Calculated density of states near the Fermi level and surface energy of films that contain magnesium

The table below lists the density of states near the Fermi level and surface energy of 11 films that contain magnesium, all calculated with PBEsol in VASP.

\begin{tabular}{lrrrr}
\hline
crystal & crystal structure & film & DOS within 0.2 eV of the Fermi level (states/eV per atom) & surface energy (J/m²) \\
\hline
MgZrGaRu(110) & F-43m & 6.8 Å & 0.75 & 1.612 \\
Li5Mg(11-20) & P-6m2 & 4.6 Å & 0.67 & 0.576 \\
Mg2Ag(001) & I4/mmm & 10.1 Å & 0.32 & 0.786 \\
LiMgSn(110) & half-Heusler & 6.7 Å & 0.64 & 0.617 \\
Mg4Ni3(110) & C2/m & 11.4 Å & 0.66 & 1.190 \\
MgAg2(001) & Cmcm & 7.1 Å & 0.37 & 0.931 \\
MgZn2(001) & C2/c & 9.6 Å & 0.28 & 0.573 \\
Mg2Hg(100) & Pnma & 9.2 Å & 0.35 & 0.759 \\
MgZrInRu(110) & P4mm & 9.3 Å & 0.72 & 1.499 \\
MgSc2Al(110) & Heusler & 4.9 Å & 1.52 & 1.380 \\
MgCuBi(110) & half-Heusler & 9.0 Å & 0.20 & 0.710 \\
\hline
\end{tabular}

Crystals with a higher density of states near the Fermi level mostly have a higher surface energy as well, though the trend is not strict. Compare Li5Mg(11-20) with Mg2Ag(001): the density of states near the Fermi level is higher for Li5Mg(11-20) (0.67 states/eV per atom against 0.32 states/eV per atom), while the surface energy is lower (0.576 J/m² against 0.786 J/m²).